# Results for phosphorus-doped crystals that contain germanium: distance to the site's neighbours, change in volume per atom, substitution energy and maximum gap near the Fermi level

Calculations with PBEsol, run in the unnamed plane-wave code, provide the distance to the site's neighbours, change in volume per atom, substitution energy and maximum gap near the Fermi level of the 12 phosphorus-doped crystals that contain germanium below.

\begin{tabular}{lrrrrrr}
\hline
crystal & crystal structure & defect & mean distance to neighbours (Å) & change in volume (\%) & substitution energy (eV) & max. gap near the Fermi level (eV) \\
\hline
GeO2 & P3\_121 & P-doped, cell of 27 atoms & 1.55 & 0.2 & -0.25 & 3.2 \\
SiGeO4 & P2\_1 & P-doped, cell of 24 atoms & 2.25 & 6.4 & 5.25 & 1.5 \\
ZnCu2GeS4 & Pmn2\_1 & P-doped, cell of 32 atoms & 2.25 & 0.2 & 1.18 & 0.5 \\
ZnGeO3 & Pnma & P-doped, cell of 40 atoms & 2.26 & 4.3 & 6.21 & 0.3 \\
TiSiGeSnO8 & Imm2 & P-doped, cell of 36 atoms & 2.28 & 4.7 & 6.17 & 0.6 \\
Si2Ge & P3m1 & P-doped, cell of 54 atoms & 2.36 & -0.5 & 0.23 & 0.4 \\
Si3Ge & P2/m & P-doped, cell of 32 atoms & 2.36 & -0.7 & 0.19 & 0.3 \\
GeTe2O6 & P2\_1/c & P-doped, cell of 36 atoms & 2.39 & 3.1 & 4.75 & 1.5 \\
MgGeAs2 & I-42d & P-doped, cell of 32 atoms & 2.39 & -0.1 & 1.14 & 0.5 \\
Si3Ge4 & Imm2 & P-doped, cell of 28 atoms & 2.41 & -0.3 & 0.44 & 0.2 \\
SiGe3 & P-4m2 & P-doped, cell of 32 atoms & 2.42 & 0.5 & 0.54 & 0.3 \\
SiGe4 & I-4m2 & P-doped, cell of 30 atoms & 2.42 & 0.2 & 0.51 & 0.2 \\
\hline
\end{tabular}

P-doped ZnGeO3 shows the highest substitution energy in the table, at 6.21 eV, while P-doped GeO2 shows the lowest substitution energy, at -0.25 eV. The change in volume per atom and the substitution energy mostly rise together: a larger change in volume per atom usually comes with a higher substitution energy. One exception involves P-doped GeO2 and P-doped Si3Ge4. The change in volume per atom of P-doped GeO2 (0.2 %) exceeds that of P-doped Si3Ge4 (-0.3 %), while its substitution energy (-0.25 eV) is lower than that of P-doped Si3Ge4 (0.44 eV). A mean substitution energy of 4.43 eV holds for the 5 crystals that contain oxygen, against 0.60 eV for the rest. All defects carry no charge. Their energies assume that atoms are exchanged with the pure elements.